# Minimum direct gaps of crystals of space group P-42m: calculated values

In the table, calculated values of the minimum direct gaps are given for 7 crystals of space group P-42m. The calculations were performed with GPAW at the HSE06@PBE level. The geometries used were obtained from a preceding relaxation with r2SCAN. The column for the mean atomic mass is given by the formula and does not depend on the calculations.

```json
[
  {"crystal": "Zr3HfO8", "mean atomic mass (u)": 48.35, "minimum direct gap (eV)": 6.26},
  {"crystal": "ZrHf3O8", "mean atomic mass (u)": 62.89, "minimum direct gap (eV)": 6.50},
  {"crystal": "Al4Bi2SbAs", "mean atomic mass (u)": 90.32, "minimum direct gap (eV)": 0.92},
  {"crystal": "AlGaIn2As4", "mean atomic mass (u)": 78.25, "minimum direct gap (eV)": 0.97},
  {"crystal": "Al4SbAsP2", "mean atomic mass (u)": 45.82, "minimum direct gap (eV)": 1.20},
  {"crystal": "Si14GeSn", "mean atomic mass (u)": 36.53, "minimum direct gap (eV)": 0.87},
  {"crystal": "HfSn3O8", "mean atomic mass (u)": 55.22, "minimum direct gap (eV)": 3.39}
]
```

The minimum direct gap and the mean atomic mass appear to be unrelated within this set. The largest minimum direct gap in the table is found for ZrHf3O8 (6.50 eV), and the smallest for Si14GeSn (0.87 eV).